This table collects PET-OMat-S results for the density and mean nearest-neighbour distance of 13 crystals of three elements. I performed the calculations with UPET.

```
crystal   structure  density (g/cm³)  mean nearest-neighbour distance (Å)
LuAl3N4        P3m1              5.4                               1.9345
HfTiN2         Pmmn              9.8                               2.1671
WMoN2          Imm2             12.5                               2.1827
K2PdF4       I4/mmm              3.5                               2.2816
ZrHf2C3       P-3m1             10.6                               2.3285
Al6AsP5        C222              2.5                               2.3931
HfTiS4        P-4m2              5.0                               2.4587
SiGeSn3          Pm              5.0                               2.6256
LaWAs3         R-3c              7.9                               2.6334
Mg2SnS3       P-3m1              3.6                               2.6859
Al6WMo         C2/m              6.1                               2.7013
MnAl2W       P4/mmm              8.4                               2.7367
SnPb5Se6       P2/m              7.6                               3.0809
```

Within this table, the mean nearest-neighbour distance and the density appear to be unrelated. Among the crystals, 3 contain nitrogen. Their mean density is 9.2 g/cm³, compared with 6.0 g/cm³ for the others. In terms of density, WMoN2 (12.5 g/cm³) and Al6AsP5 (2.5 g/cm³) mark the two ends of the set.